Crystals that contain oxygen and their calculated minimum direct gaps

For 18 crystals that contain oxygen, the minimum direct gaps were computed at the PBE level with CP2K. The results are collected in the table. All crystal structures had first been relaxed with PBEsol before the values were calculated. No calculation is required for the mean atomic mass, which is determined by the formula.

| crystal | structure | minimum direct gap (eV) | mean atomic mass (u) |
|---|---|---|---|
| TaNbV2O10 | P4 | 1.768 | 38.3 |
| Sr2TaBiO6 | Amm2 | 1.620 | 66.1 |
| BaTi2PbO6 | Pmm2 | 2.113 | 53.6 |
| ZrHfTi2O8 | P422 | 3.027 | 41.1 |
| Li2HfO3 | C2/c | 4.581 | 40.1 |
| Ba2SrTi3O9 | Cmmm | 1.947 | 43.3 |
| LaScO3 | Pnma | 4.181 | 46.4 |
| LuZr2AlO7 | Imma | 1.159 | 45.1 |
| Hf3SnO8 | P-4m2 | 2.631 | 65.2 |
| Ca4P2O | I4/mmm | 1.437 | 34.0 |
| BaZrHfPbO6 | Pmmm | 3.764 | 71.0 |
| Ta2GeSnO8 | P-4m2 | 0.620 | 56.8 |
| CsLiTa2O6 | Pmm2 | 3.574 | 59.8 |
| Zr2HfSnO8 | Pmm2 | 2.571 | 50.6 |
| CaZrAl2O6 | Imm2 | 3.688 | 28.1 |
| TiGeO4 | P-6m2 | 4.069 | 30.7 |
| LiTaO3 | R3c | 3.843 | 47.2 |
| La2ReO5 | P4/n | 0.828 | 68.0 |

The minimum direct gap ranges from 0.620 eV for Ta2GeSnO8 to 4.581 eV for Li2HfO3. The values in the table give no indication of a clear link between the minimum direct gap and the mean atomic mass. The mean minimum direct gap amounts to 3.999 eV among the 3 crystals that contain lithium and to 2.362 eV among the rest.